Calculated longitudinal speed of sound and mean nearest-neighbour distance across crystals of space group P6_3/mmc

Here are 9 crystals of space group P6_3/mmc with their longitudinal speed of sound and mean nearest-neighbour distance. None of these numbers were measured. They come from PBEsol calculations run in the unnamed plane-wave code.

| crystal | longitudinal speed of sound (km/s) | mean nearest-neighbour distance (Å) |
|---|---|---|
| CaCd2 | 3.8 | 3.06 |
| Hf2AsP | 5.0 | 2.59 |
| InCuO2 | 5.4 | 1.91 |
| YGaPt2 | 4.1 | 2.69 |
| LaGaAu | 3.6 | 2.85 |
| AlN | 10.4 | 1.91 |
| AlCuO2 | 7.6 | 1.87 |
| Nb2PbC | 5.1 | 2.40 |
| GaCuO2 | 6.3 | 1.88 |

AlN has the highest longitudinal speed of sound in the table, at 10.4 km/s. LaGaAu has the lowest, at 3.6 km/s. Sort the crystals by longitudinal speed of sound, and the mean nearest-neighbour distance mostly falls as you go.

AlN and GaCuO2 go against the trend. The longitudinal speed of sound is 10.4 km/s for AlN and 6.3 km/s for GaCuO2. But the mean nearest-neighbour distance is 1.91 Å for AlN and 1.88 Å for GaCuO2, so it is larger for AlN. The longitudinal speed of sound drops steadily in the series AlCuO2 7.6 km/s, GaCuO2 6.3 km/s, InCuO2 5.4 km/s. Each step replaces one element with the next one down the same group.